We ran LDA in VASP on 13 crystals that contain oxygen. What came out is the band gaps you see in the table. The structures weren't relaxed with the same method. That was done beforehand with rVV10. The mean atomic mass is here for reference. It's fixed by the formula, not computed.

| crystal | band gap (eV) | mean atomic mass (u) |
|---|---|---|
| Pb4S3O (Pm) | 0.2 | 117.6 |
| Pb4SO3 (Pm) | 1.3 | 113.6 |
| PbO (Pbcm) | 1.8 | 111.6 |
| Cd3PbO4 (I4mm) | 0.2 | 76.1 |
| SnO (Cmce) | 1.3 | 67.4 |
| SnO (P4/nmm) | 0.4 | 67.4 |
| GeSn3O4 (Cm) | 1.3 | 61.6 |
| Ge3Sn5O8 (Cm) | 0.7 | 58.7 |
| Cd3NiO4 (I4mm) | 0.0 | 57.5 |
| Sr2NbBiO6 (Pmm2) | 1.3 | 57.3 |
| Cd5Ge3O8 (Cm) | 0.0 | 56.7 |
| WMoO6 (Pm) | 1.4 | 47.0 |
| WMoO6 (Pmn2_1) | 1.2 | 47.0 |

What about the mean atomic mass and the band gap? In this table I don't see a clear link between them. Average the band gap over the 3 crystals that contain cadmium. You get 0.1 eV. Over the rest, 1.1 eV.